## Effective electron mass, mean nearest-neighbour distance, effective hole mass and formation energy in a set of crystals that contain lanthanum

The table below lists the effective electron mass, mean nearest-neighbour distance, effective hole mass and formation energy of 11 crystals that contain lanthanum, all calculated with r2SCAN in VASP 6.6.1.

| crystal | structure | electron mass (mₑ) | mean nearest-neighbour distance (Å) | hole mass (mₑ) | formation energy (eV/atom) |
|---|---|---|---|---|---|
| Li3LaBiP | P3m1 | 0.422 | 2.737 | 0.279 | -0.97 |
| La2ScAlSe6 | P4/mmm | 0.382 | 2.672 | 0.415 | -1.57 |
| La3AgSiS7 | P6_3 | 1.033 | 2.430 | 1.287 | -1.88 |
| LaTaSn2O6 | Fm-3m | 0.285 | 2.226 | 0.472 | -2.22 |
| LaScO3 | R-3c | 1.204 | 2.149 | 0.865 | -3.86 |
| La4Hf3TiO14 | R-3m | 2.443 | 2.115 | 0.709 | -3.87 |
| LaYAl2O6 | R3 | 0.768 | 2.007 | 1.948 | -3.40 |
| LaY2AlO6 | Pmn2_1 | 0.534 | 1.985 | 2.199 | -3.52 |
| LaYNb2O8 | P2 | 1.884 | 1.982 | 1.952 | -3.49 |
| LaScAl2O6 | I-42m | 1.278 | 1.975 | 1.073 | -3.54 |
| LaLuAl2O6 | Pm | 0.567 | 1.939 | 1.702 | -3.37 |

On the whole, the effective electron mass goes down as the formation energy goes up: where the formation energy is higher, the effective electron mass tends to be smaller. The tendency does not hold everywhere. Compare La3AgSiS7 and LaY2AlO6: the formation energy is -1.88 eV/atom for La3AgSiS7 and -3.52 eV/atom for LaY2AlO6, while the effective electron mass is 1.033 mₑ for La3AgSiS7 and 0.534 mₑ for LaY2AlO6, so the effective electron mass of La3AgSiS7 is larger. The highest formation energy belongs to Li3LaBiP (-0.97 eV/atom). The lowest formation energy belongs to La4Hf3TiO14 (-3.87 eV/atom).